We run FLEUR with WC on 10 crystals that contain carbon and report their calculated densities of states near the Fermi level in the table. A relaxation with PBEsol precedes these calculations and fixes the structures. The mean atomic mass does not come from the calculations but follows from the formula.

```json
[
  {"crystal": "Nb3C2", "structure": "P6_3/mmc", "DOS within 0.2 eV of the Fermi level (states/eV per atom)": 0.658, "mean atomic mass (u)": 60.5},
  {"crystal": "ZrV3C4", "structure": "Pm-3m", "DOS within 0.2 eV of the Fermi level (states/eV per atom)": 0.546, "mean atomic mass (u)": 36.5},
  {"crystal": "VSiC2", "structure": "P6_3mc", "DOS within 0.2 eV of the Fermi level (states/eV per atom)": 0.538, "mean atomic mass (u)": 25.8},
  {"crystal": "TaV3C4", "structure": "Pm-3m", "DOS within 0.2 eV of the Fermi level (states/eV per atom)": 0.537, "mean atomic mass (u)": 47.7},
  {"crystal": "Nb2SnC", "structure": "P6_3/mmc", "DOS within 0.2 eV of the Fermi level (states/eV per atom)": 0.438, "mean atomic mass (u)": 79.1},
  {"crystal": "MoC", "structure": "P6_3mc", "DOS within 0.2 eV of the Fermi level (states/eV per atom)": 0.423, "mean atomic mass (u)": 54.0},
  {"crystal": "TaNb2CN2", "structure": "P-6m2", "DOS within 0.2 eV of the Fermi level (states/eV per atom)": 0.397, "mean atomic mass (u)": 67.8},
  {"crystal": "Ti3VC4", "structure": "Pm-3m", "DOS within 0.2 eV of the Fermi level (states/eV per atom)": 0.301, "mean atomic mass (u)": 30.3},
  {"crystal": "Zr5P3C2", "structure": "R-3m", "DOS within 0.2 eV of the Fermi level (states/eV per atom)": 0.269, "mean atomic mass (u)": 57.3},
  {"crystal": "Sc3InC", "structure": "Pm-3m", "DOS within 0.2 eV of the Fermi level (states/eV per atom)": 0.151, "mean atomic mass (u)": 52.3}
]
```

Across the table, the mean atomic mass gives no clear guide to the density of states near the Fermi level. Of all entries, Nb3C2 has the highest density of states near the Fermi level, at 0.658 states/eV per atom, and Sc3InC has the lowest, at 0.151 states/eV per atom.